Silicon vacancies in crystals that contain germanium and their calculated outward shift of the neighbours, maximum atomic spin moment, maximum shift of a host atom and defect formation energy

The following table reports calculated values of the outward shift of the neighbours, maximum atomic spin moment, maximum shift of a host atom and defect formation energy for 7 silicon vacancies in crystals that contain germanium, obtained at the PBE level in VASP.

| crystal | crystal structure | defect | mean outward shift of neighbours (Å) | max. spin moment of an atom (μB) | max. shift of a host atom (Å) | defect formation energy (eV) |
|---|---|---|---|---|---|---|
| SiGe7 | P3m1 | Si vacancy, cell of 31 atoms | -0.046 | 0.00 | 0.5 | 2.182 |
| SiGe | Pmc2_1 | Si vacancy (next to 3 Ge and 1 Si), cell of 23 atoms | -0.329 | 0.00 | 0.5 | 2.656 |
| Si3Ge3N8 | R3 | Si vacancy, cell of 27 atoms | 0.171 | 0.49 | 0.3 | 9.635 |
| Si2GeN4 | P2_1/m | Si vacancy (site 2 of 2), cell of 27 atoms | 0.109 | 0.65 | 0.2 | 11.184 |
| SiGeO4 | P2/c | Si vacancy, cell of 23 atoms | 0.121 | 0.46 | 0.1 | 13.402 |
| Ge2SiN4 | I-42d | Si vacancy, cell of 27 atoms | 0.079 | 0.49 | 0.1 | 10.062 |
| Ni6SiGe | P4/mmm | Si vacancy, cell of 31 atoms | 0.004 | 0.22 | 0.1 | 3.629 |

Averaged over the 3 crystals that contain nitrogen, the maximum atomic spin moment is 0.54 μB, while the other crystals average 0.17 μB. The data suggest that the outward shift of the neighbours is generally larger in crystals whose maximum atomic spin moment is larger. One pair that goes against it is the Si vacancy in Si2GeN4 and the Si vacancy in Si3Ge3N8. Although the Si vacancy in Si2GeN4 has the larger maximum atomic spin moment, 0.65 μB compared with 0.49 μB, its outward shift of the neighbours of 0.109 Å is smaller than the 0.171 Å of the Si vacancy in Si3Ge3N8.